Table of mean nearest-neighbour distance, formation energy and minimum optical phonon frequency, crystals of space group Cc

For 15 crystals of space group Cc, mean nearest-neighbour distance, formation energy and minimum optical phonon frequency were computed. The method was PET-OMAD-S, and the program was UPET. The table shows the results.

```
crystal,mean nearest-neighbour distance (Å),formation energy (eV/atom),min. optical phonon at Γ (cm⁻¹)
Si3Ge3N8,1.7618,-0.71,124.0
Si2PbN4,1.7816,-0.27,68.9
AlGaInN3,1.9458,-0.70,115.5
Ga2BP3,2.0992,-0.32,94.5
AgHgPS3,2.2477,-0.17,32.2
Ga2S3,2.2491,-0.69,69.8
GaInS3,2.2909,-0.61,52.7
AlGa2P3,2.3577,-0.46,77.2
Ga2InP3,2.3826,-0.33,58.8
Al2GaAs3,2.4566,-0.39,59.9
TaNb2P3,2.5139,-1.08,114.6
MgAg2SnTe3S,2.5802,-0.31,19.0
Ag2HgSnTe3S,2.5988,-0.11,17.6
BaSbCl,2.8979,-1.07,25.2
Sr2Hf2Pb2Bi,3.0124,-0.28,30.6
```

Sr2Hf2Pb2Bi has the largest mean nearest-neighbour distance in the table, 3.0124 Å. The smallest mean nearest-neighbour distance belongs to Si3Ge3N8, with 1.7618 Å. Where the minimum optical phonon frequency is higher, the mean nearest-neighbour distance is mostly smaller. TaNb2P3 and AgHgPS3 break the trend. The minimum optical phonon frequency is higher for TaNb2P3 (114.6 cm⁻¹) than for AgHgPS3 (32.2 cm⁻¹). The mean nearest-neighbour distance is larger for TaNb2P3 (2.5139 Å) than for AgHgPS3 (2.2477 Å).